Listed below are 7 crystals of space group Pmmn with their minimum direct gap and volume per atom, as computed with PBEsol in VASP 6.6.1.

| crystal | minimum direct gap (eV) | volume per atom (Å³) |
|---|---|---|
| CaMgO2 | 4.262 | 11.52 |
| ZrHfS4 | 0.658 | 19.84 |
| K3AuGe4 | 0.811 | 29.64 |
| Sc3InN4 | 1.410 | 13.55 |
| Al2GaN3 | 2.727 | 8.66 |
| Nb2S5 | 0.783 | 26.84 |
| GaAlN2 | 2.393 | 8.86 |

The largest and smallest values of the volume per atom are those of K3AuGe4 (29.64 Å³) and Al2GaN3 (8.66 Å³). A larger minimum direct gap tends to accompany a smaller volume per atom, though not in every case. K3AuGe4 and ZrHfS4 are one exception. K3AuGe4 has the larger minimum direct gap of the two, 0.811 eV compared with 0.658 eV, while its volume per atom, 29.64 Å³, is larger than that of ZrHfS4, 19.84 Å³.